Below, 13 films with (010) faces are compared by their density of states near the Fermi level and surface energy. Every entry is a calculated result, obtained with LDA in CP2K.

\begin{tabular}{lrrrr}
\hline
crystal & crystal structure & film & DOS within 0.2 eV of the Fermi level (states/eV per atom) & surface energy (J/m²) \\
\hline
ZrGe(010) & Pnma & 7.9 Å & 0.49 & 1.9 \\
TiSi2(010) & Fddd & 6.2 Å & 0.60 & 2.2 \\
TiSi(010) & Cmmm & 10.3 Å & 0.71 & 1.5 \\
MnCoSi(010) & Pnma & 5.3 Å & 0.74 & 2.9 \\
Si2Ge2SnC(010) & Imm2 & 3.8 Å & 0.35 & 0.9 \\
VCrAs2(010) & Pmc2\_1 & 12.3 Å & 0.70 & 2.6 \\
ZrTe(010) & Pnma & 7.5 Å & 0.70 & 1.2 \\
ZnAg3(010) & C2/m & 8.5 Å & 0.31 & 1.3 \\
VNi2(010) & Immm & 8.8 Å & 1.23 & 3.6 \\
TiMo(010) & Cmmm & 9.3 Å & 1.07 & 2.6 \\
NiSb2(010) & Pnnm & 15.9 Å & 0.48 & 1.1 \\
Al3Ni(010) & C2/m & 8.3 Å & 0.37 & 1.3 \\
TiO(010) & C2/m & 8.2 Å & 0.40 & 1.6 \\
\hline
\end{tabular}

A higher surface energy usually goes together with a higher density of states near the Fermi level in this table. The tendency does not hold for TiO(010) and ZrTe(010). Of the two, TiO(010) has the higher surface energy, at 1.6 J/m² compared with 1.2 J/m². Its density of states near the Fermi level, however, is lower: 0.40 states/eV per atom compared with 0.70 states/eV per atom. The density of states near the Fermi level ranges from 0.31 states/eV per atom for ZnAg3(010) to 1.23 states/eV per atom for VNi2(010).